### Crystals that contain nickel and their calculated net spin moment per atom, Fermi velocity and formation energy

SIESTA 5.4.2 calculations at the WC level were carried out for 8 crystals that contain nickel, and the resulting net spin moment per atom, Fermi velocity and formation energy are tabulated below. Mean atomic masses are obtained from the formulas alone and were not calculated.

```
crystal	structure	mean atomic mass (u)	net moment per atom (μB)	mean Fermi velocity (×10⁵ m/s)	formation energy (eV/atom)
CoNi2Sn	F-43m	73.8	0.225	2.1	0.0223
MnTlNi2	Heusler	94.2	1.069	4.6	0.1950
NiCu2Ag	R-3m	73.4	0.000	5.4	0.1511
Ni3Au	Cu3Au type	93.3	0.406	2.2	0.1434
NiCuO2	R-3m	38.6	0.243	2.2	-0.7616
FeNi	WC type	57.3	1.595	3.4	0.0092
NiCu	P4/nmm	61.1	0.188	2.3	0.0235
Fe2Ni	CdI2 type	56.8	1.911	3.1	0.0548
```

Of all entries, the formation energy is highest for MnTlNi2 (0.1950 eV/atom) and lowest for NiCuO2 (-0.7616 eV/atom). Crystals with a higher formation energy tend to have a higher mean atomic mass as well. Against this trend, the mean atomic mass of Fe2Ni (56.8 u) is lower than that of CoNi2Sn (73.8 u), even though the formation energy of Fe2Ni (0.0548 eV/atom) is higher than that of CoNi2Sn (0.0223 eV/atom). For the 3 crystals that contain copper, the formation energy averages -0.1957 eV/atom, whereas the remaining crystals average 0.0849 eV/atom.